Crystals that contain sodium: shear modulus, bulk modulus and elastic constant C44

The table below gives the shear modulus, bulk modulus and elastic constant C44 of 19 crystals that contain sodium. I calculated all values with PBE in the unnamed code.

| crystal | structure | shear modulus (GPa) | bulk modulus (GPa) | C44 (GPa) |
|---|---|---|---|---|
| NaLaZr2O6 | P4/mmm | 75.0 | 156.8 | 56 |
| Na2TaNbO6 | P4/m | 106.9 | 134.6 | 84 |
| BaNaTiBiO6 | F-43m | 66.0 | 133.8 | 52 |
| NaLiTaNbO6 | R3 | 54.3 | 100.8 | 43 |
| Ba2NaRuO6 | Fm-3m | 41.1 | 81.5 | 37 |
| NaSc2AgTe4 | P4/mmm | 23.6 | 51.3 | 17 |
| NaSc2HgTe4 | P4/mmm | 21.6 | 49.2 | 15 |
| Na4LiF5 | I4/mmm | 30.9 | 46.8 | 29 |
| NaLiSc2Te4 | P4/mmm | 25.3 | 45.7 | 20 |
| Na2CdGe | F-43m | 13.6 | 29.4 | 17 |
| Na2S | P6_3/mmc | 6.2 | 28.0 | 18 |
| NaBiTe2 | R-3m | 15.4 | 27.0 | 15 |
| NaCl | rock salt | 14.3 | 23.7 | 12 |
| NaReO4 | I4_1/a | 8.9 | 23.3 | 9 |
| Na3CuCl4 | P-43m | 4.2 | 21.8 | 6 |
| Na3TlTe3 | Pm-3m | 5.5 | 21.3 | 2 |
| K3Na2Br5 | I4/mmm | 8.3 | 14.9 | 6 |
| Na3CuI4 | P-43m | 3.1 | 14.4 | 4 |
| Na2Zn | I4/mcm | 7.3 | 13.8 | 9 |

Where one crystal has a higher elastic constant C44 than another, its bulk modulus is in most cases higher too. The tendency does not hold for Na2S and NaSc2HgTe4. The elastic constant C44 is 18 GPa for Na2S and 15 GPa for NaSc2HgTe4, so it is higher for Na2S, whereas the bulk modulus of Na2S (28.0 GPa) is lower than that of NaSc2HgTe4 (49.2 GPa).

Na2Zn and Na3TlTe3 form another exception. In my results the elastic constant C44 of Na2Zn is 9 GPa and that of Na3TlTe3 is 2 GPa, making it the higher elastic constant C44 of the two. The bulk modulus of Na2Zn, however, is 13.8 GPa, which is lower than the 21.3 GPa found for Na3TlTe3. Of the crystals in the table, 6 contain oxygen. Their mean elastic constant C44 is 47 GPa, compared with 13 GPa for the remaining ones. Na2TaNbO6 has the highest elastic constant C44 in the table, at 84 GPa, while Na3TlTe3 has the lowest, at 2 GPa.